### Results for crystals of space group P2/m: densities of states near the Fermi level

Using GPAW with PBEsol, we obtained the densities of states near the Fermi level of 9 crystals of space group P2/m, listed in the table below. All crystals entered the calculations in structures previously relaxed with PBE+D3(BJ). The mean atomic mass is not a result of the calculations. It follows directly from the formula.

```
crystal,DOS within 0.2 eV of the Fermi level (states/eV per atom),mean atomic mass (u)
TiPtTe4,0.600,125.6
TiMoS4,0.542,45.3
HfNbS4,0.376,66.6
NbGaSe4,0.356,79.8
HfTaSe4,0.350,112.6
ZrTaS4,0.338,66.7
TiSnSe4,0.298,80.4
TaInSe4,0.258,101.9
ZrSnSe4,0.246,87.6
```

We find no clear link between the mean atomic mass and the density of states near the Fermi level for this set of crystals. The density of states near the Fermi level is highest for TiPtTe4 at 0.600 states/eV per atom and lowest for ZrSnSe4 at 0.246 states/eV per atom.